The table below lists the formation energy, density, mean nearest-neighbour distance and band gap of 17 crystals that contain oxygen, which we calculate with SCAN+rVV10 in VASP.

```
crystal,structure,formation energy (eV/atom),density (g/cm³),mean nearest-neighbour distance (Å),band gap (eV)
Ta2O5,Cmmm,-3.0950,7.7,1.926,2.6
PbO2,Pbcn,-0.9706,9.7,2.131,0.0
GaBiTeO6,P312,-1.5424,7.3,1.986,2.7
MgGaInO4,R3m,-2.3322,5.6,1.979,2.7
Ba4CaO5,I4/m,-2.9187,5.7,2.559,2.5
PtO2,CdI2 type,-0.7239,11.1,2.025,1.7
NiO,R-3m,-1.3994,6.9,2.075,2.5
Ba2LaSbO6,Fm-3m,-2.9867,6.5,2.234,4.9
CuO,P4_2/mmc,-0.7944,6.2,1.929,0.0
ScTaPb2O6,Pmm2,-2.6141,9.0,2.042,2.8
LaYGa2O6,R32,-3.0577,6.8,2.035,4.5
YCuO2,R-3m,-2.6904,5.0,1.926,2.9
LaInO3,R-3c,-2.8724,7.2,2.183,3.6
Al2CO,I-42d,-1.4894,3.1,1.918,2.3
AgO,P4_2/mmc,-0.2404,7.2,2.119,0.0
BiVO4,I4_1/amd,-2.1309,6.3,1.825,2.8
SiO2,P3_221,-3.1128,2.7,1.610,6.6
```

- A close match in formation energy, -3.0950 eV/atom for Ta2O5 and -3.1128 eV/atom for SiO2, comes here with a clear gap in band gap, 2.6 eV against 6.6 eV.
- The formation energy and the band gap largely run against each other: a higher formation energy usually comes with a smaller band gap.
- The tendency does not hold for YCuO2 and Ta2O5. With -2.6904 eV/atom against -3.0950 eV/atom, YCuO2 has the higher formation energy, yet its band gap is larger: 2.9 eV against 2.6 eV.
- Splitting the table, we find a mean band gap of 4.3 eV for the 3 crystals that contain lanthanum and of 2.3 eV for the rest.